Table of defect formation energy and outward shift of the neighbours for point defects in crystals that contain zinc

We calculated the defect formation energy and outward shift of the neighbours of 16 point defects in crystals that contain zinc with MACE-MPA-0, using MACE, and collected the results in the table below.

| crystal | crystal structure | defect | defect formation energy (eV) | mean outward shift of neighbours (Å) |
|---|---|---|---|---|
| Mg2ZnO3 | P-3m1 | Mg-on-Zn antisite, cell of 24 atoms | -2.839 | -0.03 |
| MgZn2CdS4 | P3m1 | Zn-on-Cd antisite, cell of 32 atoms | -0.409 | -0.15 |
| MgZn | P6_3/mmc | Zn vacancy, cell of 35 atoms | 0.474 | -0.16 |
| ZnAl6 | R-3m | Al vacancy (site 1 of 3), cell of 27 atoms | 0.594 | -0.04 |
| MnZnNi6 | P4/mmm | Ni vacancy (site 2 of 2), cell of 31 atoms | 1.449 | -0.02 |
| MgZnTe2 | P3m1 | Zn vacancy (site 2 of 2), cell of 31 atoms | 1.889 | -0.11 |
| Mg3Zn5O8 | Imm2 | Zn-on-Mg antisite (site 2 of 3), cell of 32 atoms | 2.415 | 0.02 |
| Zn2TeS | R3m | Zn-on-Te antisite, cell of 28 atoms | 2.523 | -0.01 |
| MgZnH4O4 | – | H vacancy (site 1 of 2), sheet, cell of 19 atoms | 2.831 | 0.00 |
| Zn3TeSeS | P3m1 | S vacancy, +0.75% biaxial strain in the (0001) plane, cell of 23 atoms | 3.281 | 0.00 |
| CdZnS2 | P-4m2 | Zn-on-S antisite, cell of 32 atoms | 3.317 | 0.03 |
| Mg5Zn2O7 | C2/m | Zn vacancy, cell of 27 atoms | 3.454 | 0.11 |
| Zn2SnO4 | spinel | Zn vacancy, cell of 27 atoms | 5.017 | 0.15 |
| Mg3Zn4O7 | R3m | Mg vacancy (site 2 of 3), cell of 41 atoms | 6.967 | 0.27 |
| ZnCdSiO4 | I2_12_12_1 | Zn-on-Si antisite, cell of 28 atoms | 7.754 | 0.26 |
| ZnGa2O4 | spinel | Ga vacancy, cell of 27 atoms | 8.896 | 0.18 |

Looking at the defect formation energy, the Ga vacancy in ZnGa2O4 comes out on top with 8.896 eV, and the Mg-on-Zn antisite in Mg2ZnO3 comes last with -2.839 eV. On the whole, the defect formation energy goes up with the outward shift of the neighbours: where the outward shift of the neighbours is larger, the defect formation energy is mostly higher too. One exception is the Mg-on-Zn antisite in Mg2ZnO3 compared with the Zn vacancy in MgZn: the Mg-on-Zn antisite in Mg2ZnO3 has the larger outward shift of the neighbours of the two (-0.03 Å against -0.16 Å), yet its defect formation energy is lower (-2.839 eV against 0.474 eV). The Mg vacancy in Mg3Zn4O7 is another exception: its outward shift of the neighbours is larger than that of the Ga vacancy in ZnGa2O4 (0.27 Å against 0.18 Å), yet its defect formation energy is lower (6.967 eV against 8.896 eV). The 8 crystals that contain oxygen have a mean defect formation energy of 4.312 eV, compared with 1.640 eV for the others. For the defects, we take the neutral charge state and measure energies against the pure elements as the source and sink of atoms.